# Transverse speed of sound, maximum zone-centre phonon frequency without LO shift and estimated Vickers hardness of crystals that contain arsenic

I run PET-OMat-S calculations in UPET for 7 crystals that contain arsenic, and the table shows the resulting transverse speed of sound, maximum zone-centre phonon frequency without LO shift and estimated Vickers hardness.

| crystal | transverse speed of sound (km/s) | max. phonon at Γ, no LO shift (cm⁻¹) | estimated Vickers hardness (GPa) |
|---|---|---|---|
| Ga3InSbAs3 (Pmm2) | 2.39 | 244.0 | 5 |
| Ga4SbAsP2 (Amm2) | 2.86 | 325.1 | 6 |
| Ga5SbAs3P (R3m) | 2.73 | 337.1 | 6 |
| Al8GaInAs10 (Cm) | 3.09 | 370.2 | 6 |
| Al3SbAsP (Cm) | 3.27 | 404.1 | 6 |
| AlGa5As2P4 (Cm) | 3.32 | 423.8 | 7 |
| Ga2InAsN2 (P3m1) | 2.60 | 598.4 | 6 |

I see a tendency for the maximum zone-centre phonon frequency without LO shift to be higher in crystals whose estimated Vickers hardness is higher. AlGa5As2P4 and Ga2InAsN2 go against this: AlGa5As2P4 has the higher estimated Vickers hardness (7 GPa against 6 GPa), yet its maximum zone-centre phonon frequency without LO shift is lower, 423.8 cm⁻¹ against 598.4 cm⁻¹. Of the crystals in the table, 4 contain antimony. Their mean maximum zone-centre phonon frequency without LO shift is 327.6 cm⁻¹, against 464.1 cm⁻¹ for the others.